Using the unnamed code and r2SCAN, I worked out the minimum direct gap and surface energy of 18 films with (100) faces that contain tellurium. The results are gathered in the table.

```
crystal	crystal structure	film	minimum direct gap (eV)	surface energy (J/m²)
Ag2HgSiTe4(100)	I-42m	6.3 Å	1.314	0.333
ZnCd2Te3(100)	Imm2	4.5 Å	2.491	0.232
Zn4CdTeSe4(100)	Imm2	8.2 Å	2.014	0.342
Sr5TeSe4(100)	I4/m	5.0 Å	2.969	0.540
Cu2GeTeS2(100)	Imm2	3.9 Å	0.666	0.328
Ag2GeTeS2(100)	Imm2	6.2 Å	1.116	0.325
MgAg2GeTe4(100)	I-42m	15.8 Å	0.414	0.450
Zn4TeSe2S(100)	I-42m	11.4 Å	1.149	0.899
Cd6TeS5(100)	C2	6.3 Å	1.899	0.473
TeO2(100)	P2_12_12_1	8.6 Å	3.056	0.546
MgZn2Te3(100)	Imm2	8.7 Å	2.614	0.322
Cu2SiTe3(100)	Imm2	4.2 Å	0.880	0.304
Zn4CdTe4Se(100)	Imm2	6.4 Å	2.151	0.347
Al2CuAgTe4(100)	I-42m	12.1 Å	1.000	0.780
In2CuAgTe2Se2(100)	C2	12.2 Å	0.941	0.572
Sn2Te5(100)	C2/m	11.7 Å	0.997	0.078
ZnHg2TeS2(100)	Imm2	6.4 Å	1.508	0.280
Zn5TeSe2S2(100)	Imm2	4.0 Å	2.293	0.336
```

- The surface energies range from 0.078 J/m² for Sn2Te5(100) up to 0.899 J/m² for Zn4TeSe2S(100).
- There is no obvious pattern connecting the minimum direct gap with the surface energy in this set.
- Al2CuAgTe4(100) and Sn2Te5(100) have almost the same minimum direct gap, 1.000 eV and 0.997 eV, but clearly different surface energies: 0.780 J/m² and 0.078 J/m².